Listed here are 16 crystals of four elements with their formation energies. The values were calculated with PBE, using GPAW 26.7.0. Unlike the other columns, the mean atomic mass comes from the formula rather than from the calculations. Such calculations leave open whether each of these crystals can be made, and some of them exist only on paper.

```
crystal               formation energy (eV/atom)  mean atomic mass (u)
NbSi2Ge4Pb (Pm)                            0.200                    81
CuPb4Se4S4 (R3m)                          -0.095                   103
BaLi2SnSe4 (P-42_1m)                      -0.935                    73
BaCaSn2O6 (P4mm)                          -2.120                    51
Ca2Hg2TeC (P-6)                            0.018                   103
Ni2RhIrMo12 (Fm-3)                        -0.008                    98
Tl3SeS2N (Cm)                              0.102                   110
Nb3Co2NiRu6 (Pmm2)                        -0.173                    88
LiLaGeP2 (Pmmm)                           -0.750                    56
Al6Co2CuIr3 (P-3m1)                       -0.689                    77
CuAuSnBi (Pmm2)                           -0.027                   147
In6SbAsP4 (C2)                            -0.214                    84
Co2Sb2SO (Pm)                             -0.334                    68
PdPtRu2Si4 (Pm)                           -0.628                    77
BaHfInSi2 (Cmmm)                          -0.248                    97
Pd4As3PBr4 (P1)                           -0.187                    83
```

As a rule, though not without exceptions, the crystals whose formation energy is higher also have the higher mean atomic mass. The tendency does not hold for NbSi2Ge4Pb and CuPb4Se4S4. With a formation energy of 0.200 eV/atom, NbSi2Ge4Pb exceeds CuPb4Se4S4 (-0.095 eV/atom), while its mean atomic mass of 81 u is lower than the 103 u of CuPb4Se4S4. The formation energy is highest for NbSi2Ge4Pb and lowest for BaCaSn2O6, the two values being 0.200 eV/atom and -2.120 eV/atom.